Point defects in crystals that contain oxygen: maximum atomic spin moment and gap between filled and empty levels

This table contains 10 point defects in crystals that contain oxygen together with their maximum atomic spin moment and gap between filled and empty levels, each calculated with HSE06+D3(BJ) as implemented in VASP. Prior to these calculations, the crystal structures were relaxed with r2SCAN.

```
crystal     crystal structure                                      defect  max. spin moment of an atom (μB)  gap between filled and empty levels (eV)
Mg6ZnCdO8                P2/m            H interstitial, cell of 33 atoms                               0.2                                     0.372
Mg3Zn2CdO6               P3m1  Mg vacancy (site 2 of 3), cell of 35 atoms                               0.5                                     0.093
Na3BiO4                  P2/c                Bi vacancy, cell of 31 atoms                               0.8                                     0.206
Na7Al3O8                  P-1  Al vacancy (site 3 of 3), cell of 35 atoms                               0.7                                     0.890
CdH2O2                      –            N-doped, sheet, cell of 35 atoms                               0.5                                     1.641
InHO2                  Pmn2_1            F interstitial, cell of 33 atoms                               0.3                                     1.669
MgZnO2                 P4/mmm                Zn vacancy, cell of 31 atoms                               0.1                                     0.000
MgZnSiO4                 Imma                Si vacancy, cell of 27 atoms                               0.4                                     0.000
CaHClO                 P6_3mc                                     12.5% P                               0.4                                     1.155
SnSiO4                   Cmmm                Sn vacancy, cell of 23 atoms                               0.4                                     0.151
```

Of the crystals in the table, the Bi vacancy in Na3BiO4 has the largest maximum atomic spin moment (0.8 μB) and the Zn vacancy in MgZnO2 the smallest maximum atomic spin moment (0.1 μB). Within this table, the gap between filled and empty levels cannot be inferred from the maximum atomic spin moment. The two show no clear trend. Grouping the table by whether the crystals contain zinc gives a mean maximum atomic spin moment of 0.3 μB for those 4 crystals and 0.5 μB for the others.